Using VASP, we computed the minimum direct gaps of 10 crystals of space group Cm at the HSE06 level. The results are listed in the table. The crystal structures used in these calculations had been relaxed beforehand with PBEsol. The column for the mean atomic mass contains values derived from the chemical formulae, not from the calculations.

| crystal | mean atomic mass (u) | minimum direct gap (eV) |
|---|---|---|
| Ta3VO10 | 53.84 | 2.07 |
| CdHg2Se3 | 125.08 | 0.38 |
| ZrSiC2 | 35.83 | 1.01 |
| AlGaIn4P6 | 61.82 | 1.91 |
| CdHg2S3 | 101.63 | 0.97 |
| YSc2Ga3N6 | 39.34 | 2.26 |
| Bi4Te3S3 | 131.49 | 0.84 |
| TaNbO5 | 50.55 | 4.26 |
| CdHg2Te3 | 149.40 | 0.40 |
| GaIn2As2P | 80.03 | 1.00 |

The largest minimum direct gap in the table belongs to TaNbO5 (4.26 eV) and the smallest minimum direct gap to CdHg2Se3 (0.38 eV). For the majority of entries, a crystal whose mean atomic mass is higher than that of another has a smaller minimum direct gap. For Ta3VO10 and ZrSiC2 the trend is reversed: Ta3VO10 has the higher mean atomic mass of the two (53.84 u against 35.83 u), while its minimum direct gap is larger (2.07 eV against 1.01 eV). Averaged over the 3 crystals that contain cadmium, the minimum direct gap is 0.58 eV, against 1.91 eV for the others. Along the series CdHg2S3 0.97 eV, CdHg2Se3 0.38 eV, CdHg2Te3 0.40 eV, in which a single element is replaced by the next member down its group, the minimum direct gap does not change monotonically.